Table contents: maximum atomic spin moment, substitution energy and distance to the site's neighbours of 10 point defects in crystals that contain tin, from r2SCAN+rVV10 calculations performed with the unnamed plane-wave code.

| crystal | crystal structure | defect | max. spin moment of an atom (μB) | substitution energy (eV) | mean distance to neighbours (Å) |
|---|---|---|---|---|---|
| Ca2SnO4 | Pbam | P-doped, cell of 28 atoms | 0.5 | 6.40 | 2.59 |
| Sr4SnO6 | R-3c | Bi-doped, cell of 44 atoms | 0.1 | 3.26 | 2.24 |
| Pt2Sn3S10 | C2/m | As-doped, cell of 45 atoms | 0.3 | 2.25 | 2.65 |
| SnS2 | P6_3mc | Cd-doped, cell of 54 atoms | 0.2 | 2.19 | 2.62 |
| Sn | diamond | Co-doped, cell of 32 atoms | 1.9 | 1.92 | 2.52 |
| SnS | Pnma | Rh-doped, cell of 32 atoms | 0.5 | 1.32 | 2.43 |
| SnO | P4/nmm | Co-doped, cell of 32 atoms | 2.5 | 1.31 | 1.99 |
| Cu2ZnSnS4 | I-4 | Ni-doped, cell of 32 atoms | 1.1 | 1.21 | 2.24 |
| AuSn | NiAs type | Fe-doped, cell of 32 atoms | 2.8 | 0.77 | 2.74 |
| MnSnO3 | R-3 | Nb-doped, cell of 40 atoms | 4.2 | -2.10 | 2.06 |

The substitution energy ranges from -2.10 eV for Nb-doped MnSnO3 to 6.40 eV for P-doped Ca2SnO4. Crystals with a higher substitution energy tend to have a smaller maximum atomic spin moment. Compared with Cd-doped SnS2, P-doped Ca2SnO4 has a higher substitution energy (6.40 eV against 2.19 eV), while its maximum atomic spin moment is larger (0.5 μB against 0.2 μB).